These 6 crystals that contain lead are listed with their band gap and maximum atomic spin moment, which we calculated with mBJ in VASP 6.6.1. The atoms sit where a prior r2SCAN relaxation put them. Unlike the other columns, the mean atomic mass is fixed by the formula rather than calculated. One limit of these calculations is that they do not show whether the crystals can be made. Some of them are purely on paper.

```json
[
  {"crystal": "TaFePb2O6 (C2/m)", "band gap (eV)": 1.7, "mean atomic mass (u)": 75, "max. spin moment of an atom (μB)": 4.2},
  {"crystal": "TiFePbBiO6 (Imm2)", "band gap (eV)": 1.9, "mean atomic mass (u)": 62, "max. spin moment of an atom (μB)": 4.0},
  {"crystal": "ZrTiFe2Pb2Bi2O12 (C2)", "band gap (eV)": 2.0, "mean atomic mass (u)": 64, "max. spin moment of an atom (μB)": 4.1},
  {"crystal": "ZrFePbBiO6 (Imm2)", "band gap (eV)": 2.1, "mean atomic mass (u)": 66, "max. spin moment of an atom (μB)": 4.1},
  {"crystal": "NiWPb2O6 (Fm-3m)", "band gap (eV)": 3.0, "mean atomic mass (u)": 75, "max. spin moment of an atom (μB)": 1.8},
  {"crystal": "NiWPb2O6 (I4/m)", "band gap (eV)": 3.1, "mean atomic mass (u)": 75, "max. spin moment of an atom (μB)": 1.8}
]
```

On the whole, the crystals with a larger maximum atomic spin moment are the ones with a smaller band gap. The trend fails for ZrFePbBiO6 and TiFePbBiO6. ZrFePbBiO6 leads in maximum atomic spin moment, 4.1 μB to 4.0 μB, and yet its band gap of 2.1 eV is larger than the 1.9 eV of TiFePbBiO6. For the 3 crystals that contain bismuth, the mean maximum atomic spin moment comes to 4.1 μB. The others average 2.6 μB.